Table of formation energy and minimum optical phonon frequency for crystals of space group R-3m

The table lists formation energy and minimum optical phonon frequency for 12 crystals of space group R-3m, all calculated with MACE-MPA-0 in MACE 0.3.16.

| crystal | formation energy (eV/atom) | min. optical phonon at Γ (cm⁻¹) |
|---|---|---|
| NbAlC2 | -0.0175 | 137.9 |
| ZrNiSi4 | -0.3800 | 103.6 |
| Ni3Pd | 0.0741 | 86.3 |
| Ni4CuAgSn2 | -0.0887 | 70.0 |
| MgPbS2 | -0.9316 | 62.0 |
| Li4ZnP2 | -0.5596 | 57.8 |
| CaAg4As2 | -0.2948 | 57.4 |
| AgSbS2 | -0.1504 | 38.4 |
| Ti4FeNiIr2 | -0.6490 | 36.5 |
| Li6AgBiO6 | -1.5689 | -84.4 |
| Zr2HfGe2O10 | -2.5807 | -114.0 |
| AuAsO2 | -0.5682 | -161.6 |

Looking down the minimum optical phonon frequency column, the values run from -161.6 cm⁻¹ for AuAsO2 to 137.9 cm⁻¹ for NbAlC2. On the whole, minimum optical phonon frequency and formation energy rise together. Where the minimum optical phonon frequency is higher, the formation energy is mostly higher too. An exception is MgPbS2 against AgSbS2. Its minimum optical phonon frequency is higher (62.0 cm⁻¹ against 38.4 cm⁻¹), yet its formation energy is lower (-0.9316 eV/atom against -0.1504 eV/atom). The 3 crystals that contain oxygen have a mean minimum optical phonon frequency of -120.0 cm⁻¹, against 72.2 cm⁻¹ for the rest. Where the table lists a negative phonon frequency, read it as imaginary. Such a mode means that this form of the structure is not stable.